**Calculated mean nearest-neighbour distance and maximum zone-centre phonon frequency without LO shift of crystals that contain copper**

For 13 crystals that contain copper, we calculated the mean nearest-neighbour distance and maximum zone-centre phonon frequency without LO shift with PBE, using GPAW. The results are collected in the table below. Keep in mind that the mean atomic mass comes from the formula alone, not from the calculations.

```
crystal      structure  mean nearest-neighbour distance (Å)  mean atomic mass (u)  max. phonon at Γ, no LO shift (cm⁻¹)
CuF           wurtzite                                1.941                    41                                 419.5
LiCu2        CdI2 type                                2.595                    45                                 391.6
Mg2CuGe          F-43m                                2.841                    46                                 265.3
InCuO2            R-3m                                1.949                    53                                 630.5
Al2CuRh         P4/mmm                                2.601                    55                                 351.1
Al4CuIr           I422                                2.572                    61                                 336.7
MgCu2Se2         P-4m2                                2.546                    62                                 271.9
RbLiCu2Te2       P-3m1                                2.845                    79                                 264.1
ScCuTe2           R-3m                                2.876                    91                                 212.4
Cu3Pt       Cu3Au type                                2.641                    96                                 221.3
In2CuAu          P-3m1                                2.711                   123                                 191.0
CuAuSb2          P-3m1                                2.737                   126                                 183.2
CuHg2Sn        Heusler                                3.074                   146                                  79.8
```

In most cases, the crystal with the higher maximum zone-centre phonon frequency without LO shift has the lower mean atomic mass. Against the tendency, the mean atomic mass of InCuO2 is higher than that of LiCu2 (53 u against 45 u), even though InCuO2 has the higher maximum zone-centre phonon frequency without LO shift (630.5 cm⁻¹ against 391.6 cm⁻¹). The maximum zone-centre phonon frequency without LO shift ranges from 79.8 cm⁻¹ for CuHg2Sn to 630.5 cm⁻¹ for InCuO2.